Calculated mean nearest-neighbour distance, Fermi velocity, elastic constant C13 and density of states near the Fermi level for crystals of space group P4/mmm

Here are mean nearest-neighbour distance, Fermi velocity, elastic constant C13 and density of states near the Fermi level for 14 crystals of space group P4/mmm. All values come from HSE06 calculations run in the unnamed plane-wave code.

```
crystal  mean nearest-neighbour distance (Å)  mean Fermi velocity (×10⁵ m/s)  C13 (GPa)  DOS within 0.2 eV of the Fermi level (states/eV per atom)
La2CuAg                               3.2307                            5.78       38.6                                                      0.643
NiAu2Sn                               2.7894                            9.35      117.0                                                      0.342
NbNi2Rh                               2.5946                            4.12      171.2                                                      0.215
La2CdCu                               3.2431                            3.68       36.6                                                      0.879
NbVMo2                                2.7087                            7.21      159.2                                                      0.574
In2Rh                                 2.7393                            9.07       76.0                                                      0.384
La2CuAu                               3.2269                            6.43       42.1                                                      0.577
NbAu3                                 2.8880                            7.34      144.6                                                      0.458
NiPt2Sn                               2.7652                            4.02      168.5                                                      0.205
NbCo2Rh                               2.6010                            5.15      181.2                                                      0.368
NbRuMo2                               2.7152                            4.58      201.9                                                      0.825
TiAl                                  2.8127                            5.44       82.4                                                      0.552
NbRhIr2                               2.7322                            7.77      228.9                                                      0.274
In2Ni                                 2.6701                            9.16       63.3                                                      0.392
```

The elastic constant C13 of NbRhIr2 is highest in the table at 228.9 GPa, while that of La2CdCu is lowest at 36.6 GPa. There is a general tendency for a larger mean nearest-neighbour distance to come with a lower elastic constant C13. Not every pair follows it. For NiPt2Sn the mean nearest-neighbour distance is 2.7652 Å and for In2Ni it is 2.6701 Å, but the elastic constant C13 of NiPt2Sn (168.5 GPa) is higher than that of In2Ni (63.3 GPa). With mean nearest-neighbour distance values of 2.7393 Å and 2.7322 Å, In2Rh and NbRhIr2 are almost level, yet their elastic constants C13 differ clearly (76.0 GPa against 228.9 GPa). If we group the 3 crystals that contain lanthanum on their own, their elastic constant C13 averages 39.1 GPa. The others average 144.9 GPa.